Calculated minimum direct gap and effective hole mass for crystals that contain mercury

The table lists minimum direct gap and effective hole mass for 8 crystals that contain mercury, calculated with HSE06+D3 in VASP.

```
crystal  structure  minimum direct gap (eV)  hole mass (mₑ)
HgCl        I4/mmm                      4.1            1.32
HgS           Pnma                      3.2            0.78
HgO           Pnma                      3.0            1.24
HgI         I4/mmm                      2.8            0.66
HgBr        I4/mmm                      3.6            1.32
HgF         I4/mmm                      3.7            2.73
HgSe          Pnma                      2.3            0.65
HgS         P3_221                      2.6            1.20
```

On the whole, minimum direct gap follows effective hole mass: the larger the effective hole mass, the larger the minimum direct gap, with exceptions. Compare HgO and HgS (Pnma). HgO has a larger effective hole mass (1.24 mₑ vs 0.78 mₑ), but its minimum direct gap is smaller: 3.0 eV vs 3.2 eV. Down the group, minimum direct gap does not change in one direction: HgO 3.0 eV, HgS (Pnma) 3.2 eV, HgSe 2.3 eV. The minimum direct gap of HgCl, 4.1 eV, is the largest in the table. That of HgSe, 2.3 eV, is the smallest.